For 14 crystals of space group R3m I ran PET-OMAD-S calculations in UPET. The table shows the resulting formation energy and mean nearest-neighbour distance. The mean atomic mass isn't a calculated result. It follows directly from the formula.

```
crystal      formation energy (eV/atom)  mean nearest-neighbour distance (Å)  mean atomic mass (u)
CuCSN                              0.15                               1.4683                  30.4
Si7Ge3                             0.01                               2.3681                  41.4
AgCSN                              0.27                               1.5361                  41.5
TiNbN2                            -1.24                               1.9793                  42.2
Mg3CdSe3S                         -1.09                               2.5129                  56.8
Al2Ga5As4P3                       -0.38                               2.3952                  56.8
Ga4InAs2N3                        -0.13                               2.0607                  58.6
SiGe3                              0.01                               2.4120                  61.5
Na4HgRh2Si                         0.09                               2.6523                  65.8
Ga2SbAs                           -0.19                               2.5042                  84.0
Li4GaAu2Pb                        -0.45                               2.6538                  87.3
Mg6HgTe7                          -0.72                               2.7896                  88.5
Mg2Cd3Te5                         -0.56                               2.7976                 102.4
AgPtRh3                            0.10                               2.6773                 122.3
```

In general, the mean atomic mass and the mean nearest-neighbour distance go up together here. Where the mean atomic mass is higher, the mean nearest-neighbour distance tends to be larger too. It doesn't hold for every pair. For TiNbN2 I get a mean atomic mass of 42.2 u and a mean nearest-neighbour distance of 1.9793 Å, for Si7Ge3 a mean atomic mass of 41.4 u and a mean nearest-neighbour distance of 2.3681 Å, so TiNbN2 has the higher mean atomic mass but its mean nearest-neighbour distance is smaller. A further case is SiGe3 against Mg3CdSe3S. Although SiGe3 has the higher mean atomic mass (61.5 u vs. 56.8 u), the mean nearest-neighbour distance of SiGe3 is smaller than that of Mg3CdSe3S, 2.4120 Å vs. 2.5129 Å. I find almost equal mean atomic mass values for Si7Ge3 and AgCSN, 41.4 u and 41.5 u, but a clear gap in the mean nearest-neighbour distance, 2.3681 Å against 1.5361 Å. I get the largest mean nearest-neighbour distance for Mg2Cd3Te5, 2.7976 Å, and the smallest mean nearest-neighbour distance for CuCSN, 1.4683 Å.